## Table of mean nearest-neighbour distance, formation energy and maximum zone-centre phonon frequency without LO shift for crystals of four elements

What follows are calculated mean nearest-neighbour distance, formation energy and maximum zone-centre phonon frequency without LO shift for 6 crystals of four elements. I did the calculations in CP2K 2026.2 at the PBEsol level.

| crystal | mean nearest-neighbour distance (Å) | formation energy (eV/atom) | max. phonon at Γ, no LO shift (cm⁻¹) |
|---|---|---|---|
| Al2GaSbAs2 (I-4m2) | 2.5259 | -0.23 | 360 |
| CaYGeH (P-6m2) | 2.4975 | -0.51 | 1192 |
| InTlSeS (R3m) | 2.8210 | -0.51 | 224 |
| ZrHfSe2O2 (Pmm2) | 2.2191 | -2.23 | 464 |
| LaTiSO2 (P4/mmm) | 2.2249 | -2.60 | 491 |
| SrCaTi2O6 (Fm-3m) | 2.1017 | -3.24 | 857 |

Of all the crystals here, InTlSeS has the largest mean nearest-neighbour distance, 2.8210 Å, and SrCaTi2O6 the smallest mean nearest-neighbour distance, 2.1017 Å. Where the formation energy is higher, the mean nearest-neighbour distance is mostly larger as well. An exception I noticed is Al2GaSbAs2: its formation energy of -0.23 eV/atom is above the -0.51 eV/atom of InTlSeS, but its mean nearest-neighbour distance, 2.5259 Å, is smaller than the 2.8210 Å I get for InTlSeS.